## Heat capacity at 300 K, maximum zone-centre phonon frequency without LO shift, linear thermal expansion coefficient at 300 K and Grüneisen parameter across a set of crystals that contain lithium

For 10 crystals that contain lithium, the table gives heat capacity at 300 K, maximum zone-centre phonon frequency without LO shift, linear thermal expansion coefficient at 300 K and Grüneisen parameter as calculated with PBEsol in VASP.

```
crystal               isobaric heat capacity at 300 K (J/(K·mol of atoms))  max. phonon at Γ, no LO shift (cm⁻¹)  linear thermal expansion at 300 K (×10⁻⁶/K)  Grüneisen parameter at 300 K
LiAlAg2 (Heusler)                                                    23.68                                   369                                        19.20                           2.0
RbLiS (P4/nmm)                                                       23.62                                   392                                        27.60                           1.3
Li2AuGe (F-43m)                                                      23.23                                   384                                        21.65                           1.8
LiGa2Ru (Heusler)                                                    23.23                                   407                                        12.47                           1.7
LiIr (WC type)                                                       22.28                                   454                                        10.04                           1.5
Li2Se (antifluorite)                                                 22.25                                   352                                        23.31                           1.2
LiLuO2 (I4_1/amd)                                                    20.71                                   523                                         8.88                           0.8
Li2TaNbO6 (R3)                                                       19.30                                   891                                        11.37                           1.4
LiO (P6_3/mmc)                                                       19.03                                   829                                        24.39                           1.5
LiNO3 (R-3c)                                                         16.89                                  1410                                        38.99                           1.8
```

Crystals with a higher maximum zone-centre phonon frequency without LO shift mostly have a lower heat capacity at 300 K, though not without exceptions. RbLiS runs against this: its maximum zone-centre phonon frequency without LO shift is higher than that of Li2Se (392 cm⁻¹ against 352 cm⁻¹), yet its heat capacity at 300 K, 23.62 J/(K·mol of atoms), is higher than the 22.25 J/(K·mol of atoms) of Li2Se. Taking the 4 crystals that contain oxygen as one group, their mean maximum zone-centre phonon frequency without LO shift is 913 cm⁻¹, against 393 cm⁻¹ for the rest. The maximum zone-centre phonon frequency without LO shift is highest for LiNO3 (1410 cm⁻¹) and lowest for Li2Se (352 cm⁻¹).